The table below lists the distance to the site's neighbours and change in volume per atom of 12 point defects in crystals that contain silicon, calculated with PET-OMAD-S in UPET.

\begin{tabular}{lrrrr}
\hline
crystal & crystal structure & defect & mean distance to neighbours (Å) & change in volume (\%) \\
\hline
Si4Ge3Sn4C5 & Pm & 10\% P & 2.330 & 3.68 \\
PtSi & Pnma & 6.25\% Al & 2.628 & 0.12 \\
Si5Ge2 & Imma & 25\% C & 2.067 & -8.35 \\
NiSi2 & I4/mmm & 12.5\% Au, −0.75\% biaxial strain in the (001) plane & 2.501 & 3.71 \\
Ta3WSi2 & C2 & 12.5\% As & 2.622 & 0.50 \\
LaCuSi & P6\_3/mmc & Pb-doped, cell of 24 atoms & 2.655 & 2.10 \\
Ti2Si3Ge & P2 & 6.25\% Nb & 2.711 & 0.26 \\
SiGe & I2\_12\_12\_1 & Bi-doped, cell of 32 atoms & 2.666 & 2.79 \\
Ge2SiN4 & Pm & 25\% Sb & 1.991 & 3.28 \\
W4Si5Ge3 & Cm & V-doped, cell of 36 atoms & 2.625 & -0.44 \\
NbReSi & P-62m & Al-doped, cell of 27 atoms & 2.464 & 0.40 \\
Si4GeC3 & P-43m & 12.5\% Ga & 2.117 & 1.14 \\
\hline
\end{tabular}

If you sort the crystals by distance to the site's neighbours, the change in volume per atom column shows no clear pattern. The largest change in volume per atom in the table belongs to NiSi2 with 12.5% Au and the smallest change in volume per atom to Si5Ge2 with 25% C.